# Calculated maximum gap near the Fermi level and defect formation energy: silicon interstitials

Calculated maximum gap near the Fermi level and defect formation energy are given here for 7 silicon interstitials. The method is PBEsol, and the program is GPAW.

```
crystal    crystal structure                             defect  max. gap near the Fermi level (eV)  defect formation energy (eV)
MgAg2SiS4                I-4  Si interstitial, cell of 33 atoms                               1.002                           2.5
Mg4SiGeO8               P3m1  Si interstitial, cell of 29 atoms                               1.992                           3.3
Si4PbC5                  I-4  Si interstitial, cell of 31 atoms                               0.314                           7.6
SiGeO4                  P2_1  Si interstitial, cell of 25 atoms                               2.268                           0.7
Si3Ge11                   Cm  Si interstitial, cell of 43 atoms                               0.327                           3.5
Si3N4                   P31c  Si interstitial, cell of 29 atoms                               1.864                           5.5
SiC                   P6_3mc  Si interstitial, cell of 33 atoms                               0.308                           9.1
```

At 9.1 eV, the Si interstitial in SiC has the highest defect formation energy in the table. At the other end stands the Si interstitial in SiGeO4, with 0.7 eV. A higher defect formation energy mostly goes with a smaller maximum gap near the Fermi level. This is a tendency, not a strict rule. Compare the Si interstitial in Mg4SiGeO8 with the Si interstitial in MgAg2SiS4. The defect formation energy of the Si interstitial in Mg4SiGeO8 is higher: 3.3 eV against 2.5 eV. The maximum gap near the Fermi level of the Si interstitial in Mg4SiGeO8 is larger: 1.992 eV against 1.002 eV. Split the table by whether the crystals contain germanium. The 3 that do have a mean defect formation energy of 2.5 eV. The others have a mean of 6.2 eV.

The defects are neutral. Their energies refer to atoms exchanged with the pure elements.